Calculations with PBE in VASP provide the minimum direct gap, mean nearest-neighbour distance and ionisation energy of 13 films with (11-20) faces, which are given in the table below.

| crystal | crystal structure | film | minimum direct gap (eV) | mean nearest-neighbour distance (Å) | ionisation energy (eV) |
|---|---|---|---|---|---|
| Cs2O(11-20) | – | 8 Å, Cs at the surface | 0.6 | 2.677 | 2.03 |
| Mg3ZnO4(11-20) | R-3m | 4.5 Å | 0.6 | 2.056 | 4.32 |
| Ge4SnTe4S(11-20) | R3m | 8.4 Å | 0.9 | 2.723 | 4.76 |
| Al2Ga2InAs5(11-20) | R3m | 6.2 Å | 0.6 | 2.491 | 5.13 |
| Al4SbAs2P(11-20) | P3m1 | 8.2 Å | 1.4 | 2.440 | 5.18 |
| In5AsP4(11-20) | R3m | 4.2 Å | 1.8 | 2.525 | 5.34 |
| Ga2PN(11-20) | P3m1 | 3.6 Å | 2.3 | 1.960 | 5.43 |
| CsKBr2(11-20) | R-3m | 9.9 Å | 3.8 | 3.330 | 5.45 |
| AlGa2P3(11-20) | P3m1 | 9.7 Å | 1.3 | 2.360 | 5.46 |
| Cd5Se4S(11-20) | R3m | 8.7 Å | 1.4 | 2.597 | 5.78 |
| BeSe(11-20) | – | 11 Å, Se at the surface | 3.1 | 2.195 | 6.03 |
| InGaZnO4(11-20) | R3m | 6.7 Å | 1.6 | 1.961 | 6.34 |
| LuF3(11-20) | P-3m1 | 3.9 Å | 7.8 | 2.130 | 9.73 |

In general, a larger minimum direct gap goes together with a higher ionisation energy. Not every pair follows this pattern. For CsKBr2(11-20) the minimum direct gap is 3.8 eV and for InGaZnO4(11-20) it is 1.6 eV, so CsKBr2(11-20) has the larger minimum direct gap, yet the ionisation energy of CsKBr2(11-20), 5.45 eV, is lower than the 6.34 eV of InGaZnO4(11-20). A further exception is found when In5AsP4(11-20) is compared with AlGa2P3(11-20): In5AsP4(11-20) has the larger minimum direct gap (1.8 eV against 1.3 eV), yet its ionisation energy is lower than that of AlGa2P3(11-20) (5.34 eV against 5.46 eV).